# Volume per atom and density across crystals of space group R-3

The table lists the volume per atom and density of 11 crystals of space group R-3, calculated with MACE-MPA-0 in MACE.

| crystal | volume per atom (Å³) | density (g/cm³) |
|---|---|---|
| FeMo6Se8 | 20.45 | 6.839 |
| LiBiO3 | 13.01 | 6.738 |
| La2ScFeO6 | 12.96 | 6.079 |
| Sr2Hf7O16 | 12.70 | 8.793 |
| ZnSnO3 | 11.89 | 6.483 |
| Mg6TeSeO12 | 11.03 | 4.098 |
| TiCoO3 | 10.65 | 4.826 |
| ZnGeO3 | 10.33 | 5.977 |
| Li16Ta2N8O | 9.90 | 3.732 |
| VMnB2O6 | 9.79 | 3.790 |
| ZnSiO3 | 9.33 | 5.036 |

In most cases, a crystal with a higher density also has a larger volume per atom. Not all crystals follow this. Sr2Hf7O16 has a higher density than LiBiO3 (8.793 g/cm³ against 6.738 g/cm³) but a smaller volume per atom (12.70 Å³ against 13.01 Å³). Likewise, ZnGeO3 has a higher density than Mg6TeSeO12 (5.977 g/cm³ against 4.098 g/cm³), yet its volume per atom is smaller, at 10.33 Å³ against 11.03 Å³. Mean atomic mass in u, divided by volume per atom in Å³, gives the density in u/Å³. A factor of 1.6605 converts this to g/cm³. Of all entries, FeMo6Se8 has the largest volume per atom (20.45 Å³) and ZnSiO3 the smallest volume per atom (9.33 Å³). Similar density does not mean similar volume per atom: FeMo6Se8 and LiBiO3 have 6.839 g/cm³ and 6.738 g/cm³, but 20.45 Å³ and 13.01 Å³. Down the group, the volume per atom rises step by step: ZnSiO3 9.33 Å³, ZnGeO3 10.33 Å³, ZnSnO3 11.89 Å³.